Computed volume per atom and band gap in crystals that contain fluorine

For 9 crystals that contain fluorine, the volume per atom and band gap were calculated with optPBE-vdW, using VASP 6.6.1. The values are collected below. The mean atomic mass is not a calculated result. It follows directly from the formula.

```
crystal   structure  volume per atom (Å³)  mean atomic mass (u)  band gap (eV)
PbF2       fluorite                17.969                    82          4.500
CaF2       fluorite                13.943                    26          7.171
H3C8NOF2     P2_1/c                10.331                    11          0.957
Ca3PbF8       Pm-3m                14.951                    40          5.125
CaPb3F8       Pm-3m                16.924                    68          4.524
CaPbF4       P4/mmm                15.914                    54          4.499
NbF4         I4/mmm                13.700                    34          0.000
C11F7          C2/m                12.323                    15          2.148
HgF          I4/mmm                19.812                   110          1.555
```

The volume per atom is largest for HgF (19.812 Å³) and smallest for H3C8NOF2 (10.331 Å³). Crystals with a higher mean atomic mass mostly have a larger volume per atom as well, though not in every case. This does not hold for NbF4 against CaF2. With 34 u its mean atomic mass is higher than the 26 u of CaF2, but its volume per atom is smaller: 13.700 Å³ compared with 13.943 Å³.